### Elastic constant C44, electronic permittivity, elastic constant C12 and transverse speed of sound across a set of crystals that contain fluorine

Using VASP with PBEsol, I calculated the elastic constant C44, electronic permittivity, elastic constant C12 and transverse speed of sound of 9 crystals that contain fluorine, as listed below.

```
crystal,C44 (GPa),electronic relative permittivity,C12 (GPa),transverse speed of sound (km/s)
K2SiF6 (Fm-3m),11.6,1.92,16,1.98
BeF2 (P3_121),29.1,1.83,6,3.04
K2MgH2F2 (I4/mmm),15.5,2.52,20,3.14
Sr2CdSe2F2 (P-4m2),31.4,5.04,24,2.30
CsBrF6 (R-3),3.3,2.43,5,1.27
ThCs2F6 (P-62m),13.5,2.56,37,1.74
Zn3Br4F2 (I4/mmm),8.7,3.63,26,1.89
Cs2HF (R-3m),12.1,2.78,10,1.48
Cs2IF (P4/mbm),5.8,2.86,8,1.19
```

In terms of transverse speed of sound, K2MgH2F2 was at the top with 3.14 km/s and Cs2IF at the bottom with 1.19 km/s. There was a general tendency for a higher elastic constant C44 to go with a higher transverse speed of sound. Sr2CdSe2F2 and K2MgH2F2 did not fit this. The elastic constant C44 of Sr2CdSe2F2 was higher (31.4 GPa against 15.5 GPa), but its transverse speed of sound was lower, 2.30 km/s against 3.14 km/s. The comparison of ThCs2F6 with K2SiF6 was one more case that did not follow the trend. The elastic constant C44 was higher for ThCs2F6, at 13.5 GPa compared with 11.6 GPa for K2SiF6, yet the transverse speed of sound of ThCs2F6 was lower, at 1.74 km/s compared with 1.98 km/s. Averaged over the 4 crystals that contain caesium, the transverse speed of sound was 1.42 km/s. For the others the mean was 2.47 km/s.